## Calculated minimum direct gaps for crystals that contain germanium

Listed below are 8 crystals that contain germanium together with their minimum direct gaps. The values come from PBE calculations performed in Quantum ESPRESSO. The geometries were taken from an earlier relaxation performed with PBEsol. The mean atomic mass column follows from the formula of each crystal and is included for reference.

\begin{tabular}{lrr}
\hline
crystal & minimum direct gap (eV) & mean atomic mass (u) \\
\hline
CsGeI3 (cubic perovskite) & 0.39 & 117.25 \\
Hf2SiGeO8 (I-4) & 4.83 & 48.81 \\
Ge4Sn3Te3Se4 (R3m) & 0.23 & 96.10 \\
Zr2HfGeO8 (P-4m2) & 1.17 & 46.80 \\
SiGe (Pmma) & 0.59 & 50.36 \\
GeO2 (P4\_12\_12) & 3.23 & 34.88 \\
Zr2SiGeO8 (P-4m2) & 4.72 & 34.26 \\
In2SiGeO7 (Cm) & 2.59 & 40.21 \\
\hline
\end{tabular}

Of all entries, Hf2SiGeO8 shows the largest minimum direct gap (4.83 eV). At the other end stands Ge4Sn3Te3Se4, with 0.23 eV. A larger minimum direct gap usually goes with a lower mean atomic mass in this table. One departure concerns Hf2SiGeO8 and GeO2. The minimum direct gap is 4.83 eV for Hf2SiGeO8 and 3.23 eV for GeO2, while the mean atomic mass is 48.81 u and 34.88 u respectively, so the mean atomic mass of Hf2SiGeO8 is higher despite the larger minimum direct gap. Splitting the table by whether the crystals contain oxygen gives mean minimum direct gaps of 3.31 eV for those 5 and 0.40 eV for the rest.